Log entry, crystals of two elements: volume per atom and density

This table holds the volume per atom and density for 13 crystals of two elements. None of it is measured: the numbers were computed with r2SCAN, using VASP 6.6.1. No calculation is needed for the mean atomic mass: it follows from the chemical formula.

| crystal | structure | volume per atom (Å³) | mean atomic mass (u) | density (g/cm³) |
|---|---|---|---|---|
| AlF3 | ReO3 type | 11.6 | 21 | 3.0 |
| MnO | R-3m | 10.8 | 35 | 5.5 |
| NiP2 | Pa-3 | 13.4 | 40 | 5.0 |
| Ti2Ni | Fd-3m | 14.8 | 51 | 5.8 |
| InN | NiAs type | 13.0 | 64 | 8.2 |
| PtN2 | Pa-3 | 9.4 | 74 | 13.2 |
| Ge5Sn3 | P3m1 | 27.4 | 90 | 5.4 |
| HfCr2 | P6_3/mmc | 14.5 | 94 | 10.8 |
| ZrTe | Pnma | 24.8 | 109 | 7.3 |
| BiP | WC type | 24.9 | 120 | 8.0 |
| NiW2 | fluorite | 15.6 | 142 | 15.1 |
| InAu | rock salt | 23.0 | 156 | 11.3 |
| PbTe | CsCl type | 31.7 | 167 | 8.8 |

Crystals with a higher mean atomic mass tend to have a higher density as well, though this is a tendency and not a strict rule. For BiP and PtN2 the rule breaks down. The mean atomic mass is 120 u for BiP and 74 u for PtN2, while the density is 8.0 g/cm³ for BiP and 13.2 g/cm³ for PtN2, so the density of BiP is lower. The lower density of BiP compared with PtN2, despite its heavier atoms, comes from the room they take up: 24.9 Å³ per atom against 9.4 Å³. Density is the mean atomic mass divided by the volume per atom, so nothing else is needed to explain it. Ge5Sn3 and Ti2Ni are another exception: Ge5Sn3 has the higher mean atomic mass (90 u against 51 u), yet its density is lower (5.4 g/cm³ against 5.8 g/cm³). For Ge5Sn3 the atoms are heavier than for Ti2Ni, yet Ge5Sn3 is less dense. The reason is that they take up more room, 27.4 Å³ per atom compared with 14.8 Å³, and density is mean atomic mass over volume per atom. No crystal in the table has a density above that of NiW2 (15.1 g/cm³) or below that of AlF3 (3.0 g/cm³).